**Change in volume per atom and distance to the site's neighbours of point defects in crystals that contain aluminium**

Table below has 11 point defects in crystals that contain aluminium. Columns: change in volume per atom and distance to the site's neighbours. All values calculated with SevenNet-0 in SevenNet.

<table>
<tr><th>crystal</th><th>crystal structure</th><th>defect</th><th>change in volume (%)</th><th>mean distance to neighbours (Å)</th></tr>
<tr><td>AlCu</td><td>P-1</td><td>20% Ag</td><td>5.87</td><td>2.6956</td></tr>
<tr><td>Al4As3P</td><td>P-43m</td><td>16.7% Sn</td><td>2.44</td><td>2.6081</td></tr>
<tr><td>ScZnAlO4</td><td>R3m</td><td>Si-doped, cell of 28 atoms</td><td>0.03</td><td>1.7680</td></tr>
<tr><td>Al4Ga3Sb3As4</td><td>R3m</td><td>Sn-doped, cell of 42 atoms</td><td>1.48</td><td>2.7759</td></tr>
<tr><td>Al2Cu</td><td>antifluorite</td><td>25% Co</td><td>−0.22</td><td>2.4413</td></tr>
<tr><td>Y2Al2GaInN6</td><td>P1</td><td>25% Ti</td><td>−3.24</td><td>1.9644</td></tr>
<tr><td>Ga3AlAs4</td><td>Pm</td><td>16.7% Zn</td><td>0.07</td><td>2.4810</td></tr>
<tr><td>AlRh</td><td>CsCl type</td><td>25% Mo</td><td>4.87</td><td>2.6434</td></tr>
<tr><td>Li3Al2Pd3</td><td>Pmm2</td><td>Ag-doped, cell of 32 atoms</td><td>0.75</td><td>2.7657</td></tr>
<tr><td>Al2AsP</td><td>R3m</td><td>Ge-doped, −1.2% biaxial strain in the (0001) plane, cell of 28 atoms</td><td>0.19</td><td>2.4432</td></tr>
<tr><td>AlGaSbAs</td><td>R3m</td><td>O-doped, cell of 28 atoms</td><td>−2.97</td><td>2.1799</td></tr>
</table>

Distance to the site's neighbours and change in volume per atom tend to rise together here. There are exceptions. Not all pairs follow. For Sn-doped Al4Ga3Sb3As4, distance to the site's neighbours is 2.7759 Å and change in volume per atom is 1.48 %. For AlCu with 20% Ag, distance to the site's neighbours is 2.6956 Å and change in volume per atom is 5.87 %. So the larger distance to the site's neighbours comes with the smaller change in volume per atom here. For distance to the site's neighbours, Sn-doped Al4Ga3Sb3As4 is at the top with 2.7759 Å and Si-doped ScZnAlO4 at the bottom with 1.7680 Å.